The following 12 crystals of two elements are shown with minimum direct gaps. The calculations used PW91 and were run in GPAW. The geometries come from an earlier relaxation with r2SCAN. The mean atomic mass is not a calculated result. It follows from the formula.

| crystal | structure | minimum direct gap (eV) | mean atomic mass (u) |
|---|---|---|---|
| SiC | zinc blende | 4.6 | 20 |
| MgF2 | rutile | 7.3 | 21 |
| MgO | wurtzite | 3.6 | 20 |
| WSe3 | P4/ncc | 0.6 | 105 |
| SiO2 | P6_222 | 6.0 | 20 |
| SiO2 | P4_12_12 | 5.8 | 20 |
| CO2 | P6_222 | 6.4 | 15 |
| GeS | wurtzite | 1.6 | 52 |
| SiC | P6_3mc | 3.2 | 20 |
| CaCl2 | fluorite | 4.9 | 37 |
| TlI | Cmcm | 2.1 | 166 |
| Ru2Ge3 | P-4c2 | 0.3 | 84 |

Where the minimum direct gap is larger, the mean atomic mass is mostly lower. Not every pair fits. For MgF2 the minimum direct gap is 7.3 eV, for SiC (zinc blende) it is 4.6 eV, so MgF2 has the larger minimum direct gap. Its mean atomic mass, 21 u, is still higher than that of SiC (zinc blende), 20 u. The minimum direct gap ranges from 0.3 eV for Ru2Ge3 to 7.3 eV for MgF2.